### Computed surface energy, band gap and ionisation energy for films that contain magnesium

The table below lists the surface energy, band gap and ionisation energy of 9 films that contain magnesium, calculated with PBEsol in the unnamed code.

```
crystal          crystal structure    film  surface energy (J/m²)  band gap (eV)  ionisation energy (eV)
Mg3ZnO4(11-20)                R-3m   4.5 Å                   2.23           0.67                     4.3
MgZnO2(10-10)                 R-3m   5.2 Å                   1.76           0.70                     4.1
Mg2As2O7(110)                 C2/m   5.1 Å                   0.65           3.42                     7.7
Mg2CdSeS2(100)              Cmc2_1   6.2 Å                   0.58           2.66                     6.1
Mg2C(111)             antifluorite  18.8 Å                   0.96           0.87                     3.0
MgO(10-10)                P6_3/mmc  12.1 Å                   1.15           3.09                     5.3
BaMgF4(010)                 Cmc2_1  14.6 Å                   0.32           6.66                     8.0
MgTe(10-10)              NiAs type  10.9 Å                   0.51           1.42                     5.7
Mg2ZnCdSe4(100)              I-42m  11.8 Å                   1.06           0.66                     6.0
```

At 6.66 eV, BaMgF4(010) has the largest band gap in the table, and Mg2ZnCdSe4(100), at 0.66 eV, has the smallest. A larger band gap tends to go with a lower surface energy, although the relation is not strict. Compared with Mg2ZnCdSe4(100), MgZnO2(10-10) has a larger band gap (0.70 eV versus 0.66 eV) but a higher surface energy (1.76 J/m² versus 1.06 J/m²), contrary to the general pattern. A further exception is Mg2As2O7(110), whose band gap of 3.42 eV is larger than the 1.42 eV of MgTe(10-10), yet whose surface energy of 0.65 J/m² is higher than that of MgTe(10-10) (0.51 J/m²). A mean band gap of 0.68 eV is found for the 3 crystals that contain zinc, against 3.02 eV for all others in the table.